# Band gap and ionisation energy of films that contain cadmium: calculated values

Calculated values of the band gap and ionisation energy are reported here for 7 films that contain cadmium. All calculations were carried out in GPAW at the HSE06@PBE level. All calculations were performed on structures previously relaxed with PBE.

| crystal | crystal structure | film | band gap (eV) | ionisation energy (eV) |
|---|---|---|---|---|
| CdF2(110) | fluorite | 5.8 Å | 4.72 | 8.896 |
| Zn3CdS4(11-20) | – | 8 Å, S at the surface | 3.31 | 6.957 |
| Zn2CdSeS2(100) | Imm2 | 8.0 Å | 2.80 | 6.578 |
| ZnCd2Se2S(010) | Cm | 6.3 Å | 2.53 | 6.410 |
| CdPbTeSe(11-20) | R3m | 6.5 Å | 2.23 | 5.385 |
| CdHgS2(11-20) | P3m1 | 8.4 Å | 2.15 | 6.579 |
| CdSiAs2(110) | I-42d | 4.2 Å | 1.63 | 5.732 |

Where the band gap is larger, the ionisation energy is mostly higher too. One exception is given by ZnCd2Se2S(010), whose band gap (2.53 eV) is larger than that of CdHgS2(11-20) (2.15 eV) while its ionisation energy (6.410 eV) is lower than that of CdHgS2(11-20) (6.579 eV). The smallest band gap was calculated for CdSiAs2(110) and the largest for CdF2(110), with values of 1.63 eV and 4.72 eV respectively.